Computed band gaps of selected crystals that contain aluminium

This table gives band gaps for 9 crystals that contain aluminium. None of these values are measured. They come from LDA calculations carried out in Elk 10.4.9. Before these calculations, the structures were relaxed with a different method, PBEsol. Keep in mind that the mean atomic mass is taken from the formula and is not an outcome of the calculations.

```
crystal,structure,mean atomic mass (u),band gap (eV)
AlPt3,Cu3Au type,153.1,0.00
AlGa2Sb3,I-4m2,88.6,0.22
Al3Sb2As,I-4m2,66.6,0.84
Al4Sb3P,P-43m,63.0,0.78
AlWS4,Cmmm,56.5,0.00
LuAlO3,R3c,50.0,5.10
Al3Mo,I4/mmm,44.2,0.00
Al2NiCu,Heusler,44.1,0.00
AlN,rock salt,20.5,4.38
```

We see no clear trend connecting the band gap to the mean atomic mass here.